### Densities of states near the Fermi level for a set of crystals of space group P3m1

I run PBE+SOC calculations in VASP 6.6.1 for 10 crystals of space group P3m1, and the table shows the resulting densities of states near the Fermi level. The geometries are those relaxed with PBE, a separate step with another method. Unlike the other columns, the mean atomic mass follows directly from the formula.

\begin{tabular}{lrr}
\hline
crystal & DOS within 0.2 eV of the Fermi level (states/eV per atom) & mean atomic mass (u) \\
\hline
InAgAu2Sn & 0.353 & 147 \\
Ge2SnPb & 0.117 & 118 \\
TaGe2Sn & 0.637 & 111 \\
NbSnPbC & 0.621 & 108 \\
NbGe2Sn & 0.729 & 89 \\
HfMoCN & 0.366 & 75 \\
HfNbCN & 0.172 & 74 \\
ZrHfCN & 0.321 & 74 \\
SiGe2Sn & 0.087 & 73 \\
HfTiCN & 0.402 & 63 \\
\hline
\end{tabular}

Sorting by mean atomic mass does not bring the density of states near the Fermi level into any clear order in this set. Of all the crystals here, NbGe2Sn comes out with the highest density of states near the Fermi level (0.729 states/eV per atom), while SiGe2Sn has the lowest (0.087 states/eV per atom).

These calculations do not show whether all of these crystals can be made, and some of them exist only on paper.